This section reports the mean nearest-neighbour distance and work function of 10 films with (100) faces. The values were calculated with the unnamed plane-wave code, using r2SCAN.

| crystal | crystal structure | film | mean nearest-neighbour distance (Å) | work function (eV) |
|---|---|---|---|---|
| CuAg2Sn(100) | Pmn2_1 | 4.6 Å | 2.7468 | 4.444 |
| ThGaSi(100) | I-4m2 | 4.2 Å | 2.6247 | 3.620 |
| HfSi(100) | – | 14 Å, Hf at the surface | 2.5616 | 2.656 |
| ZrPd7As2(100) | I4/mmm | 8.1 Å | 2.5479 | 4.527 |
| Al2CuAsSe2(100) | I-4m2 | 9.9 Å | 2.3942 | 4.577 |
| YNi2Si2(100) | I4/mmm | 5.9 Å | 2.3735 | 4.206 |
| CoIrSiGe(100) | P2_1 | 9.4 Å | 2.3643 | 4.639 |
| V2CoRhGe2(100) | Pmn2_1 | 3.7 Å | 2.3341 | 4.657 |
| CoMo2S4(100) | C2/m | 11.3 Å | 2.2731 | 3.917 |
| Ti2Mo2CN(100) | I-4m2 | 4.2 Å | 2.0153 | 3.876 |

For the crystals listed here, the mean nearest-neighbour distance and the work function appear to be unrelated.